### Crystals that contain carbon: calculated density of states near the Fermi level and volume per atom

Below we give the density of states near the Fermi level and volume per atom for 9 crystals that contain carbon, as calculated with r2SCAN in the unnamed plane-wave code. We derive the mean atomic mass from each formula, independently of the calculations.

| crystal | DOS within 0.2 eV of the Fermi level (states/eV per atom) | mean atomic mass (u) | volume per atom (Å³) |
|---|---|---|---|
| GePb4C3 (P3m1) | 0.22 | 117 | 21.62 |
| Ba3C (P6_3/mcm) | 0.78 | 106 | 48.67 |
| Hf4C3N (Pm-3m) | 0.15 | 96 | 12.26 |
| PtSiSnC (P3m1) | 0.40 | 88 | 16.38 |
| Ti2Ta2VC5 (R-3m) | 0.32 | 57 | 10.30 |
| Zr2Si3Sn2C3 (R3m) | 0.44 | 54 | 17.31 |
| Zr2TiC3 (P-3m1) | 0.13 | 44 | 12.11 |
| Si3SnC4 (Cm) | 0.17 | 31 | 11.78 |
| Ti4CN3 (Cmmm) | 0.36 | 31 | 9.63 |

The mean atomic mass and the volume per atom follow a common trend: where the mean atomic mass is higher, the volume per atom is usually larger too. Compared with Zr2Si3Sn2C3, Hf4C3N has a higher mean atomic mass (96 u against 54 u), yet a smaller volume per atom (12.26 Å³ against 17.31 Å³), contrary to the trend. The table spans volume per atom values between 9.63 Å³, for Ti4CN3, and 48.67 Å³, for Ba3C. We split the table into the 3 crystals that contain titanium and the others. Their mean volume per atom is 10.68 Å³ and 21.34 Å³, respectively.

The results do not establish that every crystal here can be made, and some are known only from calculations.